Calculations with MACE-MPA-0 in MACE were carried out for 14 crystals of space group F-43m. The resulting mean nearest-neighbour distance and density are summarized in the table. The mean atomic mass listed in the table is obtained from the formula alone, not from the calculations.

| crystal | mean nearest-neighbour distance (Å) | density (g/cm³) | mean atomic mass (u) |
|---|---|---|---|
| LiPtRhBi | 2.80 | 12.6 | 128.48 |
| LuNi4Sn | 2.61 | 10.3 | 88.08 |
| NiCu2Sn | 2.62 | 9.1 | 76.12 |
| Li2AuBi | 2.94 | 8.9 | 104.96 |
| Mn2CoSi | 2.41 | 7.5 | 49.22 |
| ZnCdRh4O8 | 2.07 | 7.0 | 51.24 |
| HfTeS | 2.67 | 6.6 | 112.72 |
| Cr4InAgSe8 | 2.56 | 5.5 | 75.89 |
| NbTeS | 2.61 | 5.3 | 84.19 |
| NaScHfTiO6 | 2.11 | 5.2 | 39.03 |
| KSrZrNbO6 | 2.21 | 4.8 | 40.68 |
| SrCaZrTiO6 | 2.15 | 4.5 | 36.28 |
| Na4WMoO8 | 1.99 | 4.2 | 35.70 |
| MgZnO2 | 1.99 | 4.1 | 30.42 |

In most cases, the mean nearest-neighbour distance is larger where the mean atomic mass is higher. The tendency does not hold for ZnCdRh4O8 and KSrZrNbO6. With a mean atomic mass of 51.24 u, ZnCdRh4O8 exceeds KSrZrNbO6 (40.68 u), but its mean nearest-neighbour distance, 2.07 Å, is smaller than that of KSrZrNbO6, 2.21 Å.